**Calculated mean nearest-neighbour distance and density of crystals of the NiAs type**

For 6 crystals of the NiAs type, the mean nearest-neighbour distance and density were calculated with r2SCAN+rVV10 in the unnamed code, and the results are collected in the following table. It should be borne in mind that the mean atomic mass is determined by the chemical formula alone and was not calculated.

```
crystal  mean nearest-neighbour distance (Å)  density (g/cm³)  mean atomic mass (u)
CoS                                   2.3030              6.2                 45.50
MoN                                   2.1675              9.2                 54.98
TiSe                                  2.5912              6.2                 63.42
InS                                   2.8157              5.5                 73.44
NiSn                                  2.5525              8.8                 88.70
AuSn                                  2.8244             11.6                157.84
```

The mean atomic mass and the mean nearest-neighbour distance are broadly related in the same sense, a higher mean atomic mass usually going with a larger mean nearest-neighbour distance. An exception is provided by MoN and CoS. The mean atomic mass is higher for MoN, at 54.98 u compared with 45.50 u, yet the mean nearest-neighbour distance of MoN is smaller, at 2.1675 Å compared with 2.3030 Å. Of all entries, the mean nearest-neighbour distance of AuSn is the largest, with 2.8244 Å. The mean nearest-neighbour distance of MoN is the smallest, with 2.1675 Å.